## Calculated density, formation energy and mean nearest-neighbour distance of crystals of space group F-43m

The density, formation energy and mean nearest-neighbour distance reported here for 12 crystals of space group F-43m are calculated values. They were obtained with VASP 6.6.1, using PBEsol.

| crystal | density (g/cm³) | formation energy (eV/atom) | mean nearest-neighbour distance (Å) |
|---|---|---|---|
| MgSc4CdS8 | 3.2 | -1.70 | 2.496 |
| Y4MgZnS8 | 3.5 | -1.81 | 2.502 |
| BaSrFeH6 | 4.3 | -0.53 | 1.852 |
| LiLaTiNbO6 | 5.3 | -2.96 | 2.109 |
| Al4GaHgSe8 | 5.3 | -0.67 | 2.559 |
| KBaTiNbO6 | 5.4 | -2.95 | 2.150 |
| KEuHfNbO6 | 7.1 | -3.05 | 2.164 |
| LaYMgOs | 8.0 | -0.01 | 3.096 |
| YNbMo4 | 8.7 | 0.10 | 2.817 |
| YHfFe4 | 9.5 | -0.19 | 2.609 |
| ErNbMo4 | 10.1 | 0.19 | 2.807 |
| BaTiPt4 | 14.4 | -0.34 | 2.846 |

With 0.19 eV/atom, ErNbMo4 has the highest formation energy of all crystals in the table, whereas the formation energy of KEuHfNbO6 is lowest, at -3.05 eV/atom. In general, a larger mean nearest-neighbour distance is accompanied by a higher formation energy. This trend is not followed by Y4MgZnS8 and BaSrFeH6. For Y4MgZnS8, the mean nearest-neighbour distance is 2.502 Å and the formation energy is -1.81 eV/atom, while for BaSrFeH6 they are 1.852 Å and -0.53 eV/atom. Thus the mean nearest-neighbour distance of Y4MgZnS8 is larger, but its formation energy is lower. The mean formation energy amounts to -2.99 eV/atom for the 3 crystals that contain oxygen and to -0.55 eV/atom for all other crystals in the table.

Calculations of this kind do not show whether all of these crystals can be made, and some of them exist only on paper.